Point defects in crystals that contain sulfur: maximum gap near the Fermi level and maximum atomic spin moment

This brief covers 13 point defects in crystals that contain sulfur. Their maximum gap near the Fermi level and maximum atomic spin moment, as listed in the table, were calculated with HSEsol in VASP. Prior to these calculations, all structures were relaxed using PBE+D3(BJ).

```
crystal,crystal structure,defect,max. gap near the Fermi level (eV),max. spin moment of an atom (μB)
Mo2TeSe2S,P3m1,"Se vacancy (site 1 of 2), cell of 23 atoms",0.4,0.01
Ga3InS4,P3m1,2.78% Cl,1.7,0.05
SnSbPS6,R3,"Ga-doped, cell of 36 atoms",1.1,0.06
WMoS4,P-6m2,"Cl-doped, cell of 24 atoms",0.8,0.21
Al2SeS,P-6m2,12.5% P,0.9,0.22
Al4SeS3,P3m1,"P-doped, cell of 32 atoms",0.6,0.24
Sb2S3,Pnma,4.17% P,0.9,0.26
SnS2,P6_3mc,"As-doped, cell of 24 atoms",0.4,0.27
Mo4SeS7,P3m1,3.57% Br,0.2,0.31
MoS2,P6_3/mmc,"Re-doped, cell of 24 atoms",0.6,0.34
WMoTe2S2,P3m1,"Cl-doped, cell of 24 atoms",0.3,0.34
Ga3In5Se5S3,Cm,"Se-on-In antisite (site 5 of 5), cell of 32 atoms",1.1,0.37
SbSI,Pnma,12.5% Te,1.0,0.44
```

No clear relation between maximum atomic spin moment and maximum gap near the Fermi level is evident in this table. The largest maximum gap near the Fermi level in the table belongs to Ga3InS4 with 2.78% Cl (1.7 eV). The smallest belongs to Mo4SeS7 with 3.57% Br (0.2 eV). Of the crystals listed, 5 contain molybdenum. Their mean maximum gap near the Fermi level is 0.5 eV, while that of the others is 1.0 eV.